Density, lattice parameter a and lattice parameter b of crystals of space group P-1 that contain antimony

This table covers 7 crystals of space group P-1 that contain antimony. For each crystal it gives the density, lattice parameter a and lattice parameter b. The values come from calculations with MACE-MPA-0, run in MACE 0.3.16.

```
crystal,density (g/cm³),a (Å),b (Å)
Sb4S5O5,3.781,5.231,5.235
BiSbP2O10,4.766,5.354,5.578
BiSbAs2O10,5.160,5.510,5.736
Fe2SbAsS2,6.666,5.769,5.881
Sr5Sb3O12,5.591,5.891,5.993
ReSb4,8.415,6.371,7.155
Li4Sc2BiSbS8,3.713,6.561,7.581
```

The lattice parameter a ranges from 5.231 Å for Sb4S5O5 to 6.561 Å for Li4Sc2BiSbS8. Sorted by lattice parameter a, the crystals stand in the same order as sorted by lattice parameter b. There is no exception. 4 crystals in the table contain oxygen. Their mean lattice parameter a is 5.497 Å. The mean for the other crystals is 6.234 Å.